# Calculated mean nearest-neighbour distance and surface energy of films that contain vanadium

This table gives calculated mean nearest-neighbour distance and surface energy for 11 films that contain vanadium. The calculations used PET-OMat-S and were run in UPET 0.3.1.

| crystal | crystal structure | film | mean nearest-neighbour distance (Å) | surface energy (J/m²) |
|---|---|---|---|---|
| VSbO4(100) | I-4m2 | 3.9 Å | 1.82 | 0.26 |
| VMnC2(11-20) | P-6m2 | 5.4 Å | 1.91 | 3.04 |
| VInC2(11-20) | R3m | 5.1 Å | 1.91 | 1.43 |
| TaVN(100) | P4/nmm | 7.6 Å | 2.06 | 2.76 |
| VW2N3(010) | Amm2 | 8.5 Å | 2.09 | 2.18 |
| VCoSi(110) | half-Heusler | 9.5 Å | 2.29 | 2.52 |
| TaVP2(010) | Imm2 | 8.2 Å | 2.41 | 2.54 |
| VPtSi(110) | half-Heusler | 8.1 Å | 2.47 | 1.69 |
| V2In(100) | I4/mmm | 4.7 Å | 2.48 | 1.81 |
| VRu(110) | CsCl type | 16.8 Å | 2.55 | 2.17 |
| ZrVSi(100) | P4/nmm | 11.1 Å | 2.59 | 2.37 |

A trend linking the surface energy to the mean nearest-neighbour distance cannot be discerned among these values. Values of the surface energy extend from 3.04 J/m² in the case of VMnC2(11-20) to 0.26 J/m² in the case of VSbO4(100). Although the surface energy of VW2N3(010) (2.18 J/m²) is close to that of VRu(110) (2.17 J/m²), the two crystals differ markedly in mean nearest-neighbour distance, with 2.09 Å and 2.55 Å.